Table of density and volume per atom for crystals that contain cadmium

For 17 crystals that contain cadmium I computed density and volume per atom at the Stillinger-Weber level in LAMMPS 22 Jul 2025. The table gives the values. I derived the mean atomic mass from each formula. It is not a calculated result.

```
crystal             density (g/cm³)  volume per atom (Å³)  mean atomic mass (u)
Cd2Hg4Te3S3 (P3m1)             7.19                 28.97                125.51
CdHgTeS (R3m)                  6.74                 29.11                118.16
Cd5HgSe6 (Cm)                  6.16                 27.76                103.04
CdTe (R3m)                     5.86                 33.98                120.00
Cd4Te3Se (Amm2)                5.85                 32.33                113.93
ZnCd4Te5 (R3m)                 5.85                 32.73                115.30
Cd3TeSe2 (P6_3mc)              5.81                 29.68                103.80
Zn2Cd2Te3Se (Fmm2)             5.76                 29.46                102.17
ZnCdTeSe (I-4m2)               5.69                 28.02                 96.09
ZnCdHgS3 (P3m1)                5.69                 23.09                 79.09
ZnCd3Se4 (P3m1)                5.67                 26.32                 89.81
ZnCd3Se4 (Pc)                  5.65                 26.38                 89.81
Zn3Cd5Se7S (R3m)               5.50                 25.35                 83.94
Zn2Cd4Se3S3 (Pc)               5.17                 24.45                 76.12
Zn4Cd2Te2SeS3 (Cm)             5.15                 24.65                 76.39
ZnCdSeS (R3m)                  5.03                 23.82                 72.21
Zn4CdTeS4 (Cm)                 4.62                 22.63                 62.98
```

The largest volume per atom in the table belongs to CdTe (33.98 Å³), the smallest to Zn4CdTeS4 (22.63 Å³). The mean atomic mass and the volume per atom tend to rise together: a higher mean atomic mass usually comes with a larger volume per atom. An exception is Cd2Hg4Te3S3: its mean atomic mass (125.51 u) is higher than that of Cd4Te3Se (113.93 u), yet its volume per atom (28.97 Å³) is smaller than that of Cd4Te3Se (32.33 Å³). Among the entries, 8 crystals contain sulfur. Their mean volume per atom comes to 25.26 Å³, while the remaining crystals give 29.63 Å³.